### Results for single layers: effective electron mass and band gap

The table lists the effective electron mass and band gap of 7 single layers, calculated with r2SCAN+rVV10 in VASP 6.6.1. A relaxation with PBEsol precedes these calculations and supplies the crystal structures.

| crystal | electron mass (mₑ) | band gap (eV) |
|---|---|---|
| GaSe | 0.17 | 2.61 |
| GaInSe2 | 0.17 | 2.15 |
| GaTe | 0.28 | 1.85 |
| GaInTe2 | 0.29 | 1.73 |
| BiSbTe3 | 0.11 | 1.05 |
| BiSbSe3 | 0.13 | 0.86 |
| B2SeC | 0.42 | 0.81 |

Of all entries, GaSe reaches the largest band gap (2.61 eV), while B2SeC shows the smallest (0.81 eV). We find no clear link between the effective electron mass and the band gap in this set.